Calculated surface energy, electron affinity and band gap for films that contain sulfur

We calculated surface energy, electron affinity and band gap for 7 films that contain sulfur with PBEsol, using VASP, and put the results in the table below.

| crystal | crystal structure | film | surface energy (J/m²) | electron affinity (eV) | band gap (eV) |
|---|---|---|---|---|---|
| Ba2SO(11-20) | R-3m | 4.1 Å | 0.38 | 1.49 | 2.4 |
| Zn3TeSeS(100) | Imm2 | 6.1 Å | 0.41 | 3.78 | 1.5 |
| Ga4CdAs4S(11-20) | R3m | 8.0 Å | 0.61 | 3.95 | 1.2 |
| CdZnS2(110) | I-42d | 7.9 Å | 0.46 | 4.03 | 2.0 |
| MnSbS2Br(010) | C2/m | 3.8 Å | 0.25 | 4.32 | 1.1 |
| Sc2S3(010) | C2/m | 21.9 Å | 0.59 | 4.44 | 0.9 |
| NbCo2SbS2(100) | Pmn2_1 | 3.6 Å | 0.90 | 4.60 | 0.2 |

Crystals with a larger electron affinity mostly have a smaller band gap. One exception is CdZnS2(110) against Zn3TeSeS(100): CdZnS2(110) has the larger electron affinity (4.03 eV versus 3.78 eV), but its band gap is larger, 2.0 eV versus 1.5 eV. Ba2SO(11-20) has the largest band gap here, 2.4 eV. At the other end is NbCo2SbS2(100), with 0.2 eV.